**Lattice parameter a and minimum optical phonon frequency of crystals of space group R3m that contain selenium**

Listed are 12 crystals of space group R3m that contain selenium with their lattice parameter a and minimum optical phonon frequency, as calculated with LDA in SIESTA.

```
crystal	a (Å)	min. optical phonon at Γ (cm⁻¹)
Sb2TeSe2	4.1097	55.0
Cd2Sn2Se3S	4.0774	55.5
MgCdSe2	4.2173	41.8
MoTeSe	3.3877	141.5
Mg2SeS	4.0853	64.0
InSe	4.0030	40.1
Ga2SeS	3.6432	65.2
GeSb2Se4	4.0082	49.5
BiAsTe2Se	4.1460	50.0
ScSbTeSe2	3.9710	54.3
CdHgTeSe	4.4411	22.9
Zn2SeS	3.8688	56.5
```

Lattice parameter a and minimum optical phonon frequency tend to move in opposite directions, a larger lattice parameter a mostly going with a lower minimum optical phonon frequency. Although the lattice parameter a of Sb2TeSe2 is larger than that of InSe (4.1097 Å against 4.0030 Å), its minimum optical phonon frequency is higher (55.0 cm⁻¹ against 40.1 cm⁻¹). The mean lattice parameter a is 4.2453 Å for the 3 crystals that contain cadmium and 3.9137 Å for the remainder. Of the crystals listed, CdHgTeSe has the largest lattice parameter a (4.4411 Å) and MoTeSe the smallest lattice parameter a (3.3877 Å).